PBEsol calculations in GPAW 26.7.0 supplied the mean nearest-neighbour distance, lattice parameter c and density of the 6 crystals of space group C2/c that contain antimony in the following table. The mean atomic mass is not a calculated result. It follows directly from the chemical formula.

| crystal | mean atomic mass (u) | mean nearest-neighbour distance (Å) | c (Å) | density (g/cm³) |
|---|---|---|---|---|
| FeSbO2F2 | 41 | 1.965 | 5.4687 | 5.28 |
| SbO2 | 51 | 2.000 | 5.3910 | 6.70 |
| NaSbS2 | 52 | 2.571 | 6.8037 | 3.78 |
| PdSb2 | 117 | 2.590 | 6.7707 | 7.89 |
| LiSbS2 | 48 | 2.607 | 6.6518 | 4.06 |
| Sb2Te3 | 125 | 2.894 | 7.5959 | 6.70 |

The mean atomic mass and the lattice parameter c broadly go together: crystals whose mean atomic mass is higher mostly have a larger lattice parameter c. The tendency fails for SbO2 relative to FeSbO2F2: the mean atomic mass is higher for SbO2 (51 u, as against 41 u), whereas the lattice parameter c is smaller (5.3910 Å, as against 5.4687 Å). The mean atomic mass hardly separates SbO2 (51 u) from NaSbS2 (52 u), yet the lattice parameter c does, at 5.3910 Å and 6.8037 Å. The largest lattice parameter c belongs to Sb2Te3 (7.5959 Å) and the smallest to SbO2 (5.3910 Å).